For 9 crystals that contain carbon, Fermi velocity and density of states near the Fermi level were computed. The method was r2SCAN, and the program was VASP 6.6.1. The table shows the results. The crystal structures were relaxed beforehand with PBEsol, a different method. The mean atomic mass follows directly from the formula. It was not calculated.

```
crystal,structure,mean atomic mass (u),mean Fermi velocity (×10⁵ m/s),DOS within 0.2 eV of the Fermi level (states/eV per atom)
ZrMoCN,P3m1,53.3,3.36,0.672
HfTaCN,P3m1,96.4,3.28,0.618
ZrVC2,P4/mmm,41.5,4.25,0.457
NbSiC2,R3m,36.3,3.52,0.430
CdSiCS,P3m1,46.1,2.91,0.391
SiGePbC,R3m,80.0,9.56,0.353
SiC,Fmmm,20.0,6.88,0.315
ZrNbC2,R-3m,52.0,6.73,0.299
HfTiCN,P4/mmm,63.1,7.23,0.271
```

- A higher density of states near the Fermi level mostly goes with a lower Fermi velocity.
- Compare ZrMoCN and CdSiCS. For ZrMoCN, the density of states near the Fermi level is 0.672 states/eV per atom, for CdSiCS it is 0.391 states/eV per atom. So the density of states near the Fermi level of ZrMoCN is higher. But the Fermi velocity of ZrMoCN, 3.36 ×10⁵ m/s, is higher than that of CdSiCS, 2.91 ×10⁵ m/s.
- A further exception follows. SiGePbC has a higher density of states near the Fermi level than ZrNbC2 (0.353 states/eV per atom against 0.299 states/eV per atom). Its Fermi velocity is higher (9.56 ×10⁵ m/s against 6.73 ×10⁵ m/s).
- Of the crystals in the table, 3 contain nitrogen. Mean density of states near the Fermi level of this group: 0.520 states/eV per atom. Mean density of states near the Fermi level of the others: 0.374 states/eV per atom.
- ZrMoCN has the highest density of states near the Fermi level in the table, 0.672 states/eV per atom. The lowest density of states near the Fermi level belongs to HfTiCN, with 0.271 states/eV per atom.